## Calculated density of states near the Fermi level, distance to the site's neighbours and change in volume per atom for point defects in crystals that contain nickel

This entry collects density of states near the Fermi level, distance to the site's neighbours and change in volume per atom of 17 point defects in crystals that contain nickel, each obtained with r2SCAN in the unnamed plane-wave code.

```
crystal     crystal structure                      defect  DOS within 0.4 eV of the Fermi level (states/eV per atom)  mean distance to neighbours (Å)  change in volume (%)
CoNiSi4                P4/mmm  Fe-doped, cell of 24 atoms                                                       0.25                            2.289                −0.118
HfNi2Si2               I4/mmm  Zn-doped, cell of 25 atoms                                                       0.57                            2.331                 0.669
ZrNi2Si2               I4/mmm                      10% Ga                                                       0.61                            2.338                 0.880
Hf2Ni2Si3                Cmcm  As-doped, cell of 28 atoms                                                       0.40                            2.404                 0.747
Co2NiSi6                P-3m1  Sb-doped, cell of 36 atoms                                                       0.20                            2.415                 2.321
CoNi2Si6                 Immm  Cu-doped, cell of 36 atoms                                                       0.19                            2.438                 0.302
NiGe                     Pnma  Al-doped, cell of 32 atoms                                                       0.30                            2.443                −0.271
NiSi                     Pnma  Fe-doped, cell of 32 atoms                                                       0.27                            2.455                −0.071
Al4Ni3Rh               P4/mmm  Cu-doped, cell of 32 atoms                                                       0.44                            2.498                 0.543
Al3Ni2                  P-3m1  Fe-doped, cell of 45 atoms                                                       0.32                            2.510                 0.072
NiPd2PtGe4                 Pm                      25% As                                                       0.35                            2.555                 1.729
Al5Ni2Cu3                  Cm                    16.7% Co                                                       0.31                            2.557                −0.108
La3Ni2O6               I4/mmm   S-doped, cell of 33 atoms                                                       0.15                            2.620                 4.797
Mn2Fe3Ni7                Fmmm                    7.14% Ag                                                       0.63                            2.632                 2.741
InNi                CsCl type  Cd-doped, cell of 32 atoms                                                       0.47                            2.731                −0.206
Al2NiCu                P4/mmm                      25% Ag                                                       0.23                            2.767                 3.275
NiAuSn6Bi2                 C2                    16.7% In                                                       0.44                            3.062                −0.561
```

Among these crystals, the largest change in volume per atom belongs to S-doped La3Ni2O6 and the smallest change in volume per atom to NiAuSn6Bi2 with 16.7% In. Sorting by density of states near the Fermi level does not bring the changes in volume per atom into any clear order.